Results for films that contain magnesium: surface energy and mean nearest-neighbour distance

The table below covers 18 films that contain magnesium. Its columns give the surface energy and mean nearest-neighbour distance. None of these values was measured. They come from SevenNet-l3i5+D3(BJ) calculations in SevenNet 0.13.0.

```
crystal          crystal structure    film  surface energy (J/m²)  mean nearest-neighbour distance (Å)
Mg4NiO5(100)                  C2/m   8.6 Å                   3.36                                 1.98
Mg4ZnO5(100)                  C2/m  17.2 Å                   3.26                                 2.04
MgO(110)                 rock salt  18.0 Å                   2.60                                 2.08
MgZnO2(11-20)                 R-3m   6.1 Å                   2.06                                 2.02
MgZnCdO3(100)               P2_1/m  16.4 Å                   1.95                                 2.11
MgTi2O5(001)                  Cmcm  14.8 Å                   1.41                                 1.86
MgZn3O4(010)                    Cm   6.5 Å                   1.30                                 1.93
MgZn2O3(010)                  Imm2   4.9 Å                   1.22                                 1.90
MgGeO3(100)                   C2/m  16.0 Å                   1.02                                 1.87
MgPbO2(100)                 P4/nmm   8.0 Å                   0.91                                 2.08
MgSiAs2(110)                 I-42d   6.3 Å                   0.86                                 2.38
Mg2SeS(11-20)                  R3m   8.3 Å                   0.72                                 2.42
Mg3Se2S(100)                 I-4m2   8.3 Å                   0.70                                 2.47
Mg5TeSe3S(100)                Imm2   6.4 Å                   0.67                                 2.51
MgZnSe2(11-20)                 R3m   8.2 Å                   0.61                                 2.45
MgCdSeS(11-20)                 R3m   8.4 Å                   0.61                                 2.46
Mg5TeS4(100)                 I-4m2   4.1 Å                   0.56                                 2.42
Mg2ZnHgSe4(010)                 Cm  10.5 Å                   0.49                                 2.51
```

- Of all crystals here, Mg4NiO5(100) has the highest surface energy: 3.36 J/m². Mg2ZnHgSe4(010) has the lowest surface energy: 0.49 J/m².
- Compare the mean nearest-neighbour distance with the surface energy. On the whole, a larger mean nearest-neighbour distance comes with a lower surface energy.
- Take MgO(110) and MgGeO3(100). The mean nearest-neighbour distance of MgO(110) is larger, 2.08 Å against 1.87 Å. But its surface energy is higher, 2.60 J/m² against 1.02 J/m².
- Among the crystals that contain oxygen, 10 in all, the mean surface energy is 1.91 J/m². Among the others it is 0.65 J/m².